Table of minimum direct gaps for crystals of two elements

Calculations with r2SCAN in VASP gave the minimum direct gaps of 20 crystals of two elements. These values are collected in the table. The crystal structures were relaxed beforehand with r2SCAN+D3(BJ). The mean atomic mass was worked out from the formula. The calculations did not produce it.

<table>
<tr><th>crystal</th><th>structure</th><th>mean atomic mass (u)</th><th>minimum direct gap (eV)</th></tr>
<tr><td>MgI2</td><td>CdI2 type</td><td>93</td><td>4.514</td></tr>
<tr><td>HgBr</td><td>I4/mmm</td><td>140</td><td>2.870</td></tr>
<tr><td>HgF</td><td>I4/mmm</td><td>110</td><td>2.723</td></tr>
<tr><td>P2S3</td><td>P2_1/c</td><td>32</td><td>2.518</td></tr>
<tr><td>As2S3</td><td>P2_1/c</td><td>49</td><td>2.391</td></tr>
<tr><td>GeS2</td><td>P3_121</td><td>46</td><td>2.358</td></tr>
<tr><td>SnS2</td><td>CdI2 type</td><td>61</td><td>2.248</td></tr>
<tr><td>PtO2</td><td>CdI2 type</td><td>76</td><td>2.243</td></tr>
<tr><td>SnS2</td><td>I-42d</td><td>61</td><td>2.238</td></tr>
<tr><td>SnSe2</td><td>Ibam</td><td>92</td><td>1.842</td></tr>
<tr><td>ZrS2</td><td>R-3m</td><td>52</td><td>1.806</td></tr>
<tr><td>HfSe2</td><td>R-3m</td><td>112</td><td>1.762</td></tr>
<tr><td>SnS2</td><td>Fd-3m</td><td>61</td><td>1.594</td></tr>
<tr><td>H11C19</td><td>P2_1/c</td><td>8</td><td>1.482</td></tr>
<tr><td>ZrSe2</td><td>CdI2 type</td><td>83</td><td>1.340</td></tr>
<tr><td>VS4</td><td>C2/c</td><td>36</td><td>1.086</td></tr>
<tr><td>GeP</td><td>C2/m</td><td>52</td><td>0.906</td></tr>
<tr><td>In2Se3</td><td>R-3m</td><td>93</td><td>0.699</td></tr>
<tr><td>TiS2</td><td>R-3m</td><td>37</td><td>0.626</td></tr>
<tr><td>Sb2Te3</td><td>R-3m</td><td>125</td><td>0.287</td></tr>
</table>

The table shows no clear relation between the minimum direct gap and the mean atomic mass. The minimum direct gap is largest for MgI2 and smallest for Sb2Te3. The values are 4.514 eV and 0.287 eV.